Using revPBE in FLEUR, we calculated the minimum direct gaps of 7 crystals that contain scandium, and the results are collected in the table below. Before any of these values were calculated, the structures were relaxed using PBEsol. Unlike the other columns, the mean atomic mass was not calculated but simply read off the chemical formula.

\begin{tabular}{lrr}
\hline
crystal & minimum direct gap (eV) & mean atomic mass (u) \\
\hline
YSc2Al2N5 (R3m) & 1.14 & 30 \\
Sc3InN4 (C2/m) & 1.48 & 38 \\
Sc3InN4 (P-6m2) & 1.39 & 38 \\
ScTlSe2 (R-3m) & 1.01 & 102 \\
ScInO3 (R3c) & 3.00 & 42 \\
Y3Sc2InN6 (P3m1) & 1.03 & 46 \\
Sc2O3 (P-3m1) & 3.98 & 28 \\
\hline
\end{tabular}

Sc2O3 has the largest minimum direct gap in the table, 3.98 eV, and ScTlSe2 the smallest minimum direct gap, 1.01 eV. The minimum direct gap and the mean atomic mass pull in opposite directions for most of these crystals, a larger minimum direct gap generally coming with a lower mean atomic mass. One pair that breaks the pattern is ScInO3 and YSc2Al2N5. Although ScInO3 has a larger minimum direct gap (3.00 eV, compared with 1.14 eV for YSc2Al2N5), its mean atomic mass is higher (42 u, compared with 30 u). ScTlSe2 and Y3Sc2InN6 have almost the same minimum direct gap, 1.01 eV and 1.03 eV, yet their mean atomic mass differs clearly: 102 u against 46 u.